Calculated mean nearest-neighbour distance and surface energy for films that contain lanthanum

Here we look at 14 films that contain lanthanum. For each one, the table gives the mean nearest-neighbour distance and surface energy, calculated with SevenNet-0 using SevenNet.

| crystal | crystal structure | film | mean nearest-neighbour distance (Å) | surface energy (J/m²) |
|---|---|---|---|---|
| LaTaSi2O8(100) | I-4m2 | 3.4 Å | 1.73 | 0.7 |
| LaNbSi2O8(100) | I-4m2 | 6.9 Å | 1.73 | 0.4 |
| LaCN2Cl(010) | P2_1/m | 6.0 Å | 1.79 | 0.5 |
| LaAuO2(11-20) | R-3m | 5.8 Å | 2.09 | 0.7 |
| Li3LaSeC(11-20) | P3m1 | 8.1 Å | 2.26 | 0.3 |
| LaNi2Si(11-20) | R-3m | 6.0 Å | 2.44 | 1.0 |
| La2BiO2(101) | I4/mmm | 7.7 Å | 2.44 | 0.5 |
| LaRhSi3(100) | I4mm | 8.5 Å | 2.52 | 0.9 |
| LaInO(100) | P4/nmm | 6.1 Å | 2.53 | 0.5 |
| LaIrSi3(100) | I4mm | 6.4 Å | 2.54 | 1.1 |
| LaCl3(0001) | P6_3/m | 6.6 Å | 2.81 | 0.4 |
| LiLaSb2(100) | P4/nmm | 4.3 Å | 2.99 | 0.6 |
| LaAs(001) | rock salt | 9.3 Å | 3.04 | 0.6 |
| La4BiSb(100) | I4mm | 4.7 Å | 3.24 | 0.5 |

It is instructive to compare LaRhSi3(100) with LaInO(100). Their mean nearest-neighbour distance is almost the same (2.52 Å and 2.53 Å), yet the surface energy is 0.9 J/m² for LaRhSi3(100) and 0.5 J/m² for LaInO(100). The mean nearest-neighbour distance and the surface energy show no clear connection in these results.